The workflow computed net spin moment per atom, work function and density of states near the Fermi level for 17 films that contain cobalt. It used PBEsol as the method and VASP as the program. The results are collected in the following table. The calculations start from structures that had already been relaxed with PBE.

| crystal | crystal structure | film | net moment per atom (μB) | work function (eV) | DOS within 0.2 eV of the Fermi level (states/eV per atom) |
|---|---|---|---|---|---|
| Fe3Co(010) | Cmmm | 8.1 Å | 2.413 | 4.9 | 0.914 |
| FeCo(110) | CsCl type | 10.0 Å | 2.253 | 4.9 | 0.686 |
| Fe3CoPd(0001) | – | 8 Å, Pd at the surface | 2.060 | 4.5 | 1.005 |
| Fe2CoNi(001) | Cmcm | 4.1 Å | 2.046 | 4.8 | 0.935 |
| Fe3CoNiPd(010) | Amm2 | 7.4 Å | 1.872 | 4.6 | 1.093 |
| FeCoPd(100) | I4mm | 5.8 Å | 1.743 | 4.7 | 0.853 |
| Co2Ir(001) | C2/c | 10.4 Å | 1.263 | 5.3 | 1.373 |
| CoRh(11-20) | R-3m | 7.9 Å | 1.214 | 4.5 | 1.504 |
| CoNiCu(010) | Imm2 | 9.0 Å | 0.789 | 4.9 | 1.284 |
| CoNiRu(11-20) | P3m1 | 6.5 Å | 0.783 | 4.6 | 1.537 |
| FeCoB2(100) | Pmn2_1 | 9.0 Å | 0.280 | 5.1 | 0.625 |
| BeCo(110) | CsCl type | 11.0 Å | 0.263 | 5.0 | 1.046 |
| CoSi(110) | CsCl type | 17.7 Å | 0.241 | 4.9 | 0.722 |
| CoMoSi(110) | half-Heusler | 3.9 Å | 0.096 | 4.7 | 1.131 |
| Al3CoCuRu(010) | Amm2 | 4.1 Å | 0.050 | 4.8 | 0.832 |
| CoPtSi2(010) | – | 7 Å, Co at the surface | 0.037 | 4.8 | 0.621 |
| HfCoNiSi2(100) | I-4m2 | 5.6 Å | 0.032 | 4.7 | 0.960 |

- Of all crystals in the table, Fe3Co(010) has the largest net spin moment per atom, with 2.413 μB. HfCoNiSi2(100) has the smallest, with 0.032 μB.
- In this table, the net spin moment per atom and the density of states near the Fermi level show no clear relation.
- The 7 crystals that contain iron have a mean net spin moment per atom of 1.810 μB. The other crystals have a mean net spin moment per atom of 0.477 μB.